The following table collects the calculated longitudinal speed of sound and shear modulus of 17 crystals of three elements. The calculations were carried out in UPET at the PET-OMat-S level. The mean atomic mass given in the table is not a result of the calculations but follows directly from the chemical formula.

```
crystal	longitudinal speed of sound (km/s)	shear modulus (GPa)	mean atomic mass (u)
TaNb4N5 (C2/m)	6.7	104.1	62.26
Y4P3N (Pm-3m)	6.1	60.8	57.82
Al2CoIr (Heusler)	5.7	89.0	76.28
MoGeO5 (Pmn2_1)	7.2	63.0	35.51
ZnNi4Pb (P-6m2)	4.1	27.5	84.56
CoPdGe2 (P2_1/c)	5.0	58.3	77.65
MnZnS2 (Cm)	5.1	23.5	46.11
Zn2Ni3O5 (R-3m)	6.5	75.3	38.68
AlB3Sb4 (Amm2)	5.1	47.5	68.31
Hf4CN3 (I4/mmm)	5.9	156.7	96.00
Ti3CN2 (C2/m)	9.7	178.1	30.60
Au3SiSn3 (Cm)	2.9	12.8	139.30
TaAsP (C2/m)	5.0	76.9	95.62
ZrHfN2 (Fdd2)	6.4	141.6	74.43
Ti2AlSb (Pmmm)	5.2	37.2	61.12
Ta2Nb3P5 (P-6m2)	6.5	119.3	79.55
Zn2Re2O7 (Fd-3m)	5.5	63.9	55.92
```

A higher shear modulus goes, as a rule, with a higher longitudinal speed of sound. The tendency does not hold for Hf4CN3 and MoGeO5. With a shear modulus of 156.7 GPa, Hf4CN3 exceeds MoGeO5 (63.0 GPa), but the longitudinal speed of sound of Hf4CN3, 5.9 km/s, is lower than that of MoGeO5, 7.2 km/s. The highest longitudinal speed of sound in the table belongs to Ti3CN2, with 9.7 km/s, and the lowest to Au3SiSn3, with 2.9 km/s. The 5 crystals that contain nitrogen have a mean longitudinal speed of sound of 7.0 km/s. For the remaining crystals the mean is 5.3 km/s.